Band gaps of crystals of space group C2/m

Below are band gaps of 12 crystals of space group C2/m. They come from optB86b-vdW calculations run in VASP 6.6.1. Before these calculations, the structures had been relaxed with PBE. The mean atomic mass comes directly from the formula, not from the calculations.

| crystal | mean atomic mass (u) | band gap (eV) |
|---|---|---|
| Si3CO8 | 19 | 3.2 |
| LiCrO2 | 23 | 1.3 |
| NaCrO2 | 27 | 1.6 |
| KCrO2 | 31 | 1.5 |
| YSc4AlN6 | 32 | 0.2 |
| Sc4AlInN6 | 34 | 0.9 |
| Al6CuRu2 | 48 | 0.0 |
| CrAgO2 | 48 | 0.8 |
| Zr6CN5 | 52 | 0.0 |
| CoGe | 66 | 0.0 |
| W2MoSi6 | 70 | 0.0 |
| MnNi2Pt | 92 | 0.0 |

In the series LiCrO2 1.3 eV, NaCrO2 1.6 eV, KCrO2 1.5 eV, one element moves down a group. The band gap does not change in one direction throughout. Sorting by the band gap roughly sorts the crystals by the mean atomic mass in reverse. The tendency does not hold for NaCrO2 and LiCrO2. NaCrO2 has a larger band gap (1.6 eV vs. 1.3 eV). Its mean atomic mass is nonetheless higher (27 u vs. 23 u). Averaged over the 5 crystals that contain oxygen, the band gap is 1.7 eV. The remaining crystals give 0.2 eV.